For 18 crystals that contain oxygen I have computed the band gaps with optB88-vdW, using VASP. The results are collected in the table below. I did not relax the structures with the method used for the properties but beforehand, with PBEsol. The mean atomic mass is derived from the formula of each crystal and not from the calculations.

| crystal | structure | band gap (eV) | mean atomic mass (u) |
|---|---|---|---|
| HfTi3O8 | C222 | 2.26 | 37.51 |
| Al3GaO6 | R-3 | 4.85 | 24.67 |
| GaInO3 | C2/m | 1.54 | 46.51 |
| Zn2Cd2SO3 | P4/mmm | 0.00 | 54.45 |
| TaSbO5 | I4mm | 1.85 | 54.67 |
| Sr2HfTaO6 | I4/m | 0.00 | 63.07 |
| ScGaO3 | R-3 | 4.09 | 32.54 |
| Ba2Sr2HfTi2NbO12 | P-4m2 | 0.00 | 50.45 |
| Sr2ZrTiO6 | P4/mmm | 1.85 | 41.03 |
| ZrTiO4 | Cmmm | 2.15 | 33.85 |
| LaMg2NbO6 | Fm-3m | 0.29 | 37.64 |
| Ga2CO | R3m | 0.00 | 41.86 |
| Li2TaNbO6 | R-3 | 2.90 | 38.37 |
| HfSn3O8 | C2/m | 2.04 | 55.22 |
| NbVO4 | I-4m2 | 0.00 | 34.64 |
| AlGaO3 | C2/m | 3.47 | 28.94 |
| MgTiO3 | R-3c | 2.42 | 24.03 |
| NbWO4 | Cmmm | 0.00 | 56.79 |

If I take only the 5 crystals that contain gallium, the mean band gap comes to 2.79 eV. The remaining crystals give a mean of 1.21 eV. I find that band gap and mean atomic mass tend to move in opposite directions: where the band gap is larger, the mean atomic mass is usually lower. I note an exception in HfSn3O8 and NbVO4. Although HfSn3O8 has a larger band gap (2.04 eV) than NbVO4 (0.00 eV), its mean atomic mass of 55.22 u is higher than the 34.64 u found for NbVO4. TaSbO5 and Ga2CO also run against the tendency: the band gap is 1.85 eV for TaSbO5 and 0.00 eV for Ga2CO, yet the mean atomic mass is 54.67 u for TaSbO5 and 41.86 u for Ga2CO, so the mean atomic mass of TaSbO5 is higher.